For each of 6 single layers, the table shows the effective electron mass, band gap and effective hole mass. These figures were computed with rSCAN, using GPAW. Relaxation of the structures was done earlier, using r2SCAN.

```
crystal    electron mass (mₑ)  band gap (eV)  hole mass (mₑ)
InI3                      1.3            2.2            0.66
InS                       0.3            2.2            3.98
In4SeS3                   0.2            2.1            3.91
HfSn3S8                   0.3            1.2            0.38
Hf3TeSeS4                 0.4            1.1            0.26
TiSn3S8                   0.5            0.8            0.34
```

The effective hole mass ranges from 0.26 mₑ for Hf3TeSeS4 to 3.98 mₑ for InS. Crystals with a larger effective hole mass tend to have a larger band gap as well. Not every crystal fits. In4SeS3 has the larger effective hole mass (3.91 mₑ, against 0.66 mₑ for InI3) but the smaller band gap (2.1 eV, against 2.2 eV). The 3 crystals that contain indium have a mean effective hole mass of 2.85 mₑ. For the others, the mean is 0.33 mₑ.